For 7 crystals of space group P-3m1 that contain oxygen, the table gives the band gaps as calculated with PBEsol in FLEUR MaX-R8.1. The formula gives the mean atomic mass directly, independent of the calculations.

```
crystal,band gap (eV),mean atomic mass (u)
La2SO2,3.0,68.38
Hf2TiO6,1.8,55.65
ScGa3Cu4O8,0.9,39.77
MoTe2O9,0.4,41.26
ZrPb2O6,0.1,66.85
LaTiAl2O6,0.0,33.67
CoNi5O6,0.0,37.37
```

On the whole, the crystals with the larger band gap also have the higher mean atomic mass. ScGa3Cu4O8 and ZrPb2O6 break the tendency. The band gap is larger for ScGa3Cu4O8 (0.9 eV, against 0.1 eV), while the mean atomic mass is lower for ScGa3Cu4O8 (39.77 u, against 66.85 u).